The table below lists work function, mean nearest-neighbour distance and surface energy for 17 films with (001) faces, all calculated with PBE in Quantum ESPRESSO.

| crystal | crystal structure | film | work function (eV) | mean nearest-neighbour distance (Å) | surface energy (J/m²) |
|---|---|---|---|---|---|
| Ca2Sn(001) | Pnma | 9.6 Å | 3.094 | 3.20 | 0.9 |
| Cd(001) | fcc | 13.5 Å | 4.168 | 3.18 | 0.5 |
| LaTe(001) | rock salt | 9.7 Å | 2.694 | 3.15 | 0.4 |
| InBi(001) | P4/nmm | 20.1 Å | 4.293 | 3.13 | 0.2 |
| Au(001) | fcc | 10.4 Å | 5.064 | 2.92 | 0.9 |
| InP(001) | rock salt | 16.4 Å | 4.632 | 2.73 | 0.4 |
| Tc(001) | fcc | 15.5 Å | 4.540 | 2.68 | 3.0 |
| Mo3Si4Ge2(001) | C2/m | 18.6 Å | 4.521 | 2.59 | 1.7 |
| Cu(001) | fcc | 10.9 Å | 4.566 | 2.55 | 1.5 |
| Ni3Pd2(001) | Immm | 20.3 Å | 4.631 | 2.50 | 1.6 |
| Co(001) | fcc | 12.3 Å | 4.647 | 2.46 | 2.5 |
| RuSi(001) | P2_13 | 9.5 Å | 4.598 | 2.42 | 2.1 |
| Ni3Si2Ge(001) | Pmmn | 14.3 Å | 4.140 | 2.34 | 1.3 |
| ZrC(001) | rock salt | 7.1 Å | 3.822 | 2.30 | 1.6 |
| CoSi(001) | P2_13 | 4.4 Å | 4.631 | 2.29 | 1.9 |
| ReP3(001) | Pnma | 10.3 Å | 4.848 | 2.26 | 1.8 |
| Sc2InN3(001) | Immm | 4.8 Å | 3.716 | 2.25 | 2.9 |

In most cases, a crystal whose mean nearest-neighbour distance is larger has a lower surface energy. Against the trend, Tc(001) combines a larger mean nearest-neighbour distance than ZrC(001) (2.68 Å versus 2.30 Å) with a higher surface energy (3.0 J/m² versus 1.6 J/m²). The surface energy ranges from 0.2 J/m² for InBi(001) to 3.0 J/m² for Tc(001).